**Calculated density of states near the Fermi level, density and volume per atom for crystals that contain carbon**

Using SIESTA with revPBE, I calculated the density of states near the Fermi level, density and volume per atom of 9 crystals that contain carbon, as listed below.

| crystal | DOS within 0.2 eV of the Fermi level (states/eV per atom) | density (g/cm³) | volume per atom (Å³) |
|---|---|---|---|
| HfC (P6_3/mmc) | 0.1 | 10.46 | 15.123 |
| TiWC2 (P4/mmm) | 0.4 | 10.22 | 10.388 |
| ScTaC2 (R-3m) | 0.1 | 8.72 | 11.895 |
| ZnNi3C (Pm-3m) | 0.9 | 7.69 | 10.945 |
| TiNbCN (R3m) | 0.4 | 6.48 | 10.678 |
| HfTi3P3C (R3m) | 0.5 | 5.93 | 14.943 |
| ZrTiC2 (P4/mmm) | 0.2 | 5.69 | 11.892 |
| NbSiC2 (P6_3mc) | 0.5 | 4.76 | 12.636 |
| Ti3AlC (Pm-3m) | 0.6 | 4.08 | 14.849 |

There was no clear trend between the density and the volume per atom in this set. The density in g/cm³ equals 1.6605 times the mean atomic mass (in u) divided by the volume per atom (in Å³). The smallest volume per atom belonged to TiWC2 (10.388 Å³) and the largest volume per atom to HfC (15.123 Å³).